Table of maximum atomic spin moment, lattice parameter a and density for crystals of space group Fm-3m that contain bromine

Each row is one of 6 crystals of space group Fm-3m that contain bromine. The columns give the maximum atomic spin moment, lattice parameter a and density. These are calculated values (r2SCAN, the unnamed code).

| crystal | max. spin moment of an atom (μB) | a (Å) | density (g/cm³) |
|---|---|---|---|
| K3MoBr6 | 2.18 | 11.292 | 3.2 |
| Cs2OsBr6 | 1.26 | 10.768 | 5.0 |
| Rb2OsBr6 | 1.26 | 10.496 | 4.8 |
| K2OsBr6 | 1.25 | 10.352 | 4.5 |
| Na2OsBr6 | 1.24 | 10.188 | 4.5 |
| Tl2OsBr6 | 1.22 | 10.305 | 6.5 |

K3MoBr6 has the largest maximum atomic spin moment in the table, with 2.18 μB. Tl2OsBr6 has the smallest maximum atomic spin moment, with 1.22 μB. As a rule, a larger lattice parameter a comes with a larger maximum atomic spin moment. There may be exceptions. Take Tl2OsBr6 and Na2OsBr6. The lattice parameter a of Tl2OsBr6 is larger (10.305 Å vs. 10.188 Å), but its maximum atomic spin moment is smaller (1.22 μB vs. 1.24 μB). This goes against the trend.